# Table of net spin moment per atom, mean nearest-neighbour distance and density for crystals that contain copper

The following table gives the net spin moment per atom, mean nearest-neighbour distance and density for 9 crystals that contain copper. The values are results of PBEsol calculations run in the unnamed plane-wave code. The column for mean atomic mass requires no calculation, since it is determined by the chemical formula.

```
crystal	structure	net moment per atom (μB)	mean nearest-neighbour distance (Å)	mean atomic mass (u)	density (g/cm³)
Mg14FeCuO16	P4/mmm	0.1	2.08	22	3.95
Cu2F3	R-3c	0.2	2.06	37	5.33
Nb2Cu3O8	P-1	0.2	1.90	39	5.64
ZnCuO2	P3m1	0.0	1.94	40	5.84
AlCo2Cu	C2/c	0.5	2.46	52	7.69
In2CoCu	P-6m2	0.2	2.67	88	8.97
Cd2Co3Cu3N2	P-4m2	0.2	2.07	62	9.10
NiCu4Ag3	Cm	0.0	2.55	80	9.89
Fe5Cu4Pt	P4/mmm	1.3	2.53	73	10.23
```

The data suggest that mean nearest-neighbour distance and mean atomic mass are linked, in the sense that a higher mean atomic mass is mostly found together with a larger mean nearest-neighbour distance. The trend does not hold for all pairs. The mean nearest-neighbour distance of Mg14FeCuO16 is larger than that of ZnCuO2 (2.08 Å against 1.94 Å), but its mean atomic mass is lower (22 u against 40 u).

Of all crystals listed, In2CoCu shows the largest mean nearest-neighbour distance (2.67 Å). At the other end of the range stands Nb2Cu3O8, with 1.90 Å. With a mean nearest-neighbour distance of 2.08 Å, Mg14FeCuO16 is nearly matched by Cd2Co3Cu3N2 (2.07 Å) in this respect, yet the mean atomic mass differs markedly, being 22 u for Mg14FeCuO16 and 62 u for Cd2Co3Cu3N2.